I computed the minimum direct gaps of 10 crystals of two elements at the optB88-vdW level with SIESTA, and the table below summarizes the values. Prior to these calculations, the crystal structures were relaxed with PBEsol. The mean atomic mass in the table is not a result of the calculations but follows directly from the chemical formula.

| crystal | mean atomic mass (u) | minimum direct gap (eV) |
|---|---|---|
| FeTe2 (Pnnm) | 103.68 | 0.7 |
| Zr3N4 (Fd-3m) | 47.10 | 0.7 |
| Hf3N4 (Fd-3m) | 84.50 | 1.0 |
| Cr2O3 (R-3c) | 30.40 | 1.6 |
| Lu2S3 (R-3c) | 89.22 | 2.6 |
| SiC (R3m) | 20.05 | 3.0 |
| Y2O3 (P-42_1c) | 45.16 | 3.5 |
| HfO2 (P2_1/c) | 70.16 | 4.0 |
| Si3N4 (P6_3/m) | 20.04 | 4.5 |
| SiO2 (Ima2) | 20.03 | 6.5 |

Crystals with a larger minimum direct gap tend to have a lower mean atomic mass, although the trend is not without exceptions. For Lu2S3 and Zr3N4, the trend is reversed: Lu2S3 has the larger minimum direct gap of the two (2.6 eV and 0.7 eV), but the mean atomic mass of Lu2S3 (89.22 u) is higher than that of Zr3N4 (47.10 u).